**Crystals of space group P4/mbm that contain oxygen: lattice parameter a and minimum direct gap**

Listed are 8 crystals of space group P4/mbm that contain oxygen and their lattice parameter a and minimum direct gap. The calculations used PBEsol and were carried out in VASP.

```json
[
  {"crystal": "WTeO6", "a (Å)": 5.2581, "minimum direct gap (eV)": 0.72},
  {"crystal": "SrSnO3", "a (Å)": 5.6729, "minimum direct gap (eV)": 2.20},
  {"crystal": "SrHfO3", "a (Å)": 5.7136, "minimum direct gap (eV)": 3.81},
  {"crystal": "LiNbO3", "a (Å)": 5.3559, "minimum direct gap (eV)": 2.08},
  {"crystal": "MoTeO6", "a (Å)": 5.2380, "minimum direct gap (eV)": 0.32},
  {"crystal": "Sr2ZrSnO6", "a (Å)": 5.7247, "minimum direct gap (eV)": 2.99},
  {"crystal": "AgNbO3", "a (Å)": 5.4965, "minimum direct gap (eV)": 0.81},
  {"crystal": "Pb2CBr2O3", "a (Å)": 8.2770, "minimum direct gap (eV)": 2.70}
]
```

Where the minimum direct gap is larger, the lattice parameter a is mostly larger too. Not every crystal fits. SrHfO3 has the larger minimum direct gap (3.81 eV, against 2.70 eV for Pb2CBr2O3) but the smaller lattice parameter a (5.7136 Å, against 8.2770 Å). Of the crystals listed, 3 contain strontium. Their mean minimum direct gap is 3.00 eV, while the remaining crystals average 1.33 eV.